# Calculated volume per atom and maximum zone-centre phonon frequency without LO shift of crystals that contain lead

The volume per atom and maximum zone-centre phonon frequency without LO shift given here for 16 crystals that contain lead were calculated, with SevenNet-0+D3(BJ) as the method and SevenNet as the code.

```
crystal             volume per atom (Å³)  max. phonon at Γ, no LO shift (cm⁻¹)
Sr2ZrPbO6 (Fm-3m)                   15.0                                 808.7
HfTi2Pb3O9 (Cmmm)                   13.0                                 803.0
CaSn2PbO6 (P4/mmm)                  13.5                                 798.5
SrHf2PbO6 (P4/mmm)                  14.0                                 778.8
ZrSnPb2O6 (Cm)                      14.4                                 758.1
GePbO4 (Cmmm)                       11.9                                 709.3
K2GePbO4 (C2)                       17.6                                 666.4
Rb2GePbO4 (C2)                      21.1                                 648.3
Cs2GePbO4 (C2)                      24.0                                 645.1
ScPb2BiO6 (Amm2)                    14.9                                 625.2
LaScPbO4 (I4mm)                     14.8                                 548.8
CaPbF4 (P4/nmm)                     15.6                                 436.1
SrPbF4 (P4/nmm)                     16.4                                 420.2
BaPbF4 (P4/nmm)                     17.7                                 396.9
Li2GePbTe4 (I-4)                    32.8                                 338.9
Zn5Pb2Te6S (R3m)                    30.8                                 263.9
```

Sr2ZrPbO6 has the highest maximum zone-centre phonon frequency without LO shift in the table, 808.7 cm⁻¹, and Zn5Pb2Te6S the lowest, 263.9 cm⁻¹. In most cases, the crystal with the larger volume per atom has the lower maximum zone-centre phonon frequency without LO shift. Against the tendency, the maximum zone-centre phonon frequency without LO shift of Sr2ZrPbO6 is higher than that of GePbO4 (808.7 cm⁻¹ against 709.3 cm⁻¹), even though Sr2ZrPbO6 has the larger volume per atom (15.0 Å³ against 11.9 Å³).